The following table covers 13 crystals that contain lithium. It shows their calculated Fermi velocity and mean nearest-neighbour distance, obtained with PBEsol in the unnamed code. Unlike the other columns, the mean atomic mass was not computed. It is simply read off from the formula.

| crystal | structure | mean Fermi velocity (×10⁵ m/s) | mean atomic mass (u) | mean nearest-neighbour distance (Å) |
|---|---|---|---|---|
| LiTiO2 | P-3m1 | 4.48 | 21.70 | 2.064 |
| LiMnSO | P3m1 | 2.63 | 27.48 | 2.116 |
| LiCu2 | P6/mmm | 9.90 | 44.68 | 2.413 |
| LiAl2Ni | Heusler | 9.31 | 29.90 | 2.525 |
| LiTiSe2 | P-3m1 | 3.51 | 53.19 | 2.592 |
| LiAl2Pd | Heusler | 10.72 | 41.83 | 2.618 |
| LiSc2Co | Heusler | 3.80 | 38.95 | 2.749 |
| LiAg2 | CdI2 type | 11.23 | 74.23 | 2.760 |
| LiErSe2 | R-3m | 0.89 | 83.04 | 2.791 |
| LiIn2 | CdI2 type | 9.66 | 78.86 | 2.953 |
| LiLu | CsCl type | 3.19 | 90.95 | 3.101 |
| SrLi | CsCl type | 4.58 | 47.28 | 3.623 |
| BaLi | CsCl type | 3.96 | 72.14 | 3.760 |

Knowing the mean atomic mass of a crystal here tells us little about its Fermi velocity. The two are not clearly related. Of all the crystals here, LiAg2 has the highest Fermi velocity, with 11.23 ×10⁵ m/s. The lowest Fermi velocity is found for LiErSe2, with 0.89 ×10⁵ m/s.